# Calculated band gaps of crystals that contain scandium

The table below lists the band gaps of 9 crystals that contain scandium, as calculated with PBE in VASP 6.6.1. Before these calculations, the crystal structures had been relaxed with a different method, PBEsol. The mean atomic mass is taken from the chemical formula and does not depend on the calculations.

\begin{tabular}{lrr}
\hline
crystal & mean atomic mass (u) & band gap (eV) \\
\hline
ScNiSb (half-Heusler) & 75.14 & 0.270 \\
Y3ScAl4In4N12 (P3m1) & 43.62 & 1.585 \\
Sr2ScNbO6 (P4/mmm) & 40.91 & 0.780 \\
Sc5In2N7 (C2/m) & 39.46 & 0.889 \\
YSc2GaN4 (I4/mmm) & 38.07 & 0.500 \\
Sc2InBN4 (Cm) & 33.95 & 0.897 \\
ScAlO3 (R3) & 23.99 & 4.450 \\
Sc3Al5N8 (Pm) & 23.86 & 3.275 \\
ScPO4 (I4\_1/amd) & 23.32 & 4.727 \\
\hline
\end{tabular}

Of the crystals in the table, ScPO4 has the largest band gap, at 4.727 eV, and ScNiSb the smallest band gap, at 0.270 eV. The two properties tend to move in opposite directions: where the band gap is larger, the mean atomic mass is usually lower. The tendency does not hold for Y3ScAl4In4N12 and YSc2GaN4. Here the crystal with the larger band gap is Y3ScAl4In4N12 (1.585 eV against 0.500 eV), but the mean atomic mass of Y3ScAl4In4N12 (43.62 u) is higher than that of YSc2GaN4 (38.07 u). Averaged over the 3 crystals that contain oxygen, the band gap is 3.319 eV. For the rest of the table the mean is 1.236 eV.